**The mean nearest-neighbour distance and surface energy of films with (10-10) faces from calculations**

For 16 films with (10-10) faces, we compute the mean nearest-neighbour distance and surface energy with PET-MAD-S 1.6, using UPET 0.3.1, and collect the results in the table below.

```json
[
  {"crystal": "Mg2ZnO3(10-10)", "crystal structure": "P-3m1", "film": "7.8 Å", "mean nearest-neighbour distance (Å)": 1.95, "surface energy (J/m²)": 2.86},
  {"crystal": "TaNbC2(10-10)", "crystal structure": "R-3m", "film": "5.5 Å", "mean nearest-neighbour distance (Å)": 2.04, "surface energy (J/m²)": 3.55},
  {"crystal": "Ta2NbC3(10-10)", "crystal structure": "P-3m1", "film": "8.2 Å", "mean nearest-neighbour distance (Å)": 2.08, "surface energy (J/m²)": 3.61},
  {"crystal": "TaMoN2(10-10)", "crystal structure": "P-3m1", "film": "5.0 Å", "mean nearest-neighbour distance (Å)": 2.11, "surface energy (J/m²)": 1.99},
  {"crystal": "TaNb2C3(10-10)", "crystal structure": "P-3m1", "film": "11.0 Å", "mean nearest-neighbour distance (Å)": 2.12, "surface energy (J/m²)": 3.48},
  {"crystal": "AlW2N(10-10)", "crystal structure": "P6_3/mmc", "film": "9.8 Å", "mean nearest-neighbour distance (Å)": 2.23, "surface energy (J/m²)": 2.74},
  {"crystal": "SrCa2F6(10-10)", "crystal structure": "P-3m1", "film": "6.8 Å", "mean nearest-neighbour distance (Å)": 2.24, "surface energy (J/m²)": 0.81},
  {"crystal": "ThNa2F6(10-10)", "crystal structure": "P-62m", "film": "20.7 Å", "mean nearest-neighbour distance (Å)": 2.25, "surface energy (J/m²)": 0.36},
  {"crystal": "Pd2Ge(10-10)", "crystal structure": "P-62m", "film": "5.8 Å", "mean nearest-neighbour distance (Å)": 2.48, "surface energy (J/m²)": 1.41},
  {"crystal": "Rb2LiRhCl6(10-10)", "crystal structure": "P-3m1", "film": "11.9 Å", "mean nearest-neighbour distance (Å)": 2.57, "surface energy (J/m²)": 0.15},
  {"crystal": "HfRe2(10-10)", "crystal structure": "P6_3/mmc", "film": "9.0 Å", "mean nearest-neighbour distance (Å)": 2.67, "surface energy (J/m²)": 3.11},
  {"crystal": "PdTe2(10-10)", "crystal structure": "CdI2 type", "film": "10.6 Å", "mean nearest-neighbour distance (Å)": 2.68, "surface energy (J/m²)": 0.29},
  {"crystal": "La2CdPd4Pb(10-10)", "crystal structure": "P-3m1", "film": "8.1 Å", "mean nearest-neighbour distance (Å)": 2.78, "surface energy (J/m²)": 1.30},
  {"crystal": "PdBi(10-10)", "crystal structure": "NiAs type", "film": "7.4 Å", "mean nearest-neighbour distance (Å)": 2.79, "surface energy (J/m²)": 0.69},
  {"crystal": "InTl(10-10)", "crystal structure": "R-3m", "film": "4.0 Å", "mean nearest-neighbour distance (Å)": 3.06, "surface energy (J/m²)": 0.40},
  {"crystal": "CaLi2(10-10)", "crystal structure": "P6_3/mmc", "film": "5.3 Å", "mean nearest-neighbour distance (Å)": 3.17, "surface energy (J/m²)": 0.53}
]
```

Crystals with a higher surface energy tend to have a smaller mean nearest-neighbour distance. La2CdPd4Pb(10-10) does not follow this trend. Its surface energy is higher than that of ThNa2F6(10-10) (1.30 J/m² against 0.36 J/m²), but its mean nearest-neighbour distance is larger (2.78 Å against 2.25 Å).